## Net spin moment per atom and density of states near the Fermi level of crystals of two elements

For 7 crystals of two elements, the net spin moment per atom and density of states near the Fermi level below were computed with optB88-vdW using VASP. The crystal structures were relaxed beforehand with PBE. Mean atomic mass comes from the formula, not from the calculations.

```
crystal           net moment per atom (μB)  DOS within 0.2 eV of the Fermi level (states/eV per atom)  mean atomic mass (u)
IrRu (CsCl type)                      0.41                                                      1.971                 146.6
Ni5Pd2 (Immm)                         0.57                                                      1.666                  72.3
FeB (Pnma)                            0.57                                                      0.819                  33.3
Ni3Pt (C2/m)                          0.57                                                      1.619                  92.8
Mn2Ni5 (Immm)                         1.42                                                      1.098                  57.6
FeNi (P4mm)                           1.56                                                      0.779                  57.3
Fe5Ni (Cmmm)                          2.26                                                      0.954                  56.3
```

The net spin moment per atom is largest for Fe5Ni, at 2.26 μB, and smallest for IrRu, at 0.41 μB. Crystals with a higher density of states near the Fermi level mostly have a smaller net spin moment per atom. Compare Mn2Ni5 and FeB: the density of states near the Fermi level is 1.098 states/eV per atom against 0.819 states/eV per atom, so higher for Mn2Ni5, but the net spin moment per atom of Mn2Ni5, 1.42 μB, is larger than the 0.57 μB of FeB.